Computed Fermi velocity and density of states near the Fermi level of crystals that contain vanadium

SIESTA was used to compute the Fermi velocity and density of states near the Fermi level of 8 crystals that contain vanadium with PBEsol. The table collects the results. A separate method, r2SCAN, was used earlier to relax the crystal structures.

```
crystal	structure	mean Fermi velocity (×10⁵ m/s)	DOS within 0.2 eV of the Fermi level (states/eV per atom)
NbVC	P3m1	2.3	0.590
V2GeC	R3m	3.1	0.662
VCrB2	Amm2	3.5	0.554
TiVB2	Amm2	3.7	0.469
NbVSi2	R-3m	3.7	0.835
TiVCN	R3m	4.3	0.422
VMoB2	Amm2	4.5	0.459
VWB2	Amm2	4.7	0.444
```

At the top for Fermi velocity stands VWB2, with 4.7 ×10⁵ m/s. At the bottom stands NbVC, with 2.3 ×10⁵ m/s. As a rule, the density of states near the Fermi level goes down as the Fermi velocity goes up. It is a tendency, not a law. NbVSi2 and NbVC go against the trend. The Fermi velocity is 3.7 ×10⁵ m/s for NbVSi2 and 2.3 ×10⁵ m/s for NbVC. But the density of states near the Fermi level is 0.835 states/eV per atom for NbVSi2 and 0.590 states/eV per atom for NbVC, so it is higher for NbVSi2.